**Table of ionisation energy and electron affinity for films that contain nitrogen**

The table lists ionisation energy and electron affinity for 11 films that contain nitrogen. All values were calculated with PBE in VASP. Before these calculations, all structures had been relaxed with PBEsol.

| crystal | crystal structure | film | ionisation energy (eV) | electron affinity (eV) |
|---|---|---|---|---|
| SrSiN2(010) | P2_1/c | 10.9 Å | 3.6 | 1.529 |
| Ca2IN(11-20) | R-3m | 7.5 Å | 3.4 | 2.090 |
| LiMgN(001) | Pnma | 10.0 Å | 2.9 | 2.461 |
| YScN2(110) | P4/mmm | 11.7 Å | 3.2 | 3.145 |
| MgGeN2(010) | Pna2_1 | 6.6 Å | 5.4 | 3.362 |
| ScAlN2(010) | C2/m | 4.5 Å | 3.8 | 3.387 |
| GaAlN2(010) | Pmc2_1 | 16.3 Å | 5.8 | 3.463 |
| TiNbCN(11-20) | P3m1 | 8.9 Å | 3.6 | 3.555 |
| B2PN(11-20) | R3m | 5.8 Å | 5.3 | 4.199 |
| ZnSiN2(11-20) | R3m | 7.7 Å | 5.5 | 4.284 |
| Si2GeN4(010) | P2_1/m | 4.4 Å | 5.9 | 5.256 |

Ionisation energy ranges from 2.9 eV for LiMgN(001) to 5.9 eV for Si2GeN4(010). The ionisation energy follows the electron affinity in most cases. A larger electron affinity tends to mean a higher ionisation energy. Compare TiNbCN(11-20) with MgGeN2(010). TiNbCN(11-20) has the larger electron affinity (3.555 eV against 3.362 eV), but its ionisation energy is lower (3.6 eV against 5.4 eV).